## Point defects in crystals that contain vanadium: change in volume per atom and distance to the site's neighbours

The table below lists the change in volume per atom and distance to the site's neighbours of 10 point defects in crystals that contain vanadium. I calculated all values with GFN1-xTB in tblite 0.8.0.

```
crystal,crystal structure,defect,change in volume (%),mean distance to neighbours (Å)
VWMo2S8,Pmm2,6.25% As,-2.838,2.592
Ti3VC2N2,R3m,25% S,6.094,2.380
Ti4VCrC4,C2/m,"S-doped, cell of 30 atoms",2.788,2.246
TiVC2,P4/mmm,"Sc-doped, cell of 32 atoms",-0.722,2.135
VC,rock salt,6.25% Ti,0.128,2.095
TiVCN,R3m,14.3% O,0.339,2.086
V2CN,P4/mmm,25% B,0.453,2.080
V3CN2,P-3m1,"O-doped, cell of 24 atoms",0.052,2.066
V2N,P-31m,"C-doped, cell of 27 atoms",0.808,2.037
VN,NiAs type,5.56% O,0.595,2.033
```

There is no obvious pattern connecting the change in volume per atom with the distance to the site's neighbours in this set. If I sort the table by distance to the site's neighbours, VWMo2S8 with 6.25% As comes out on top at 2.592 Å and VN with 5.56% O at the bottom at 2.033 Å.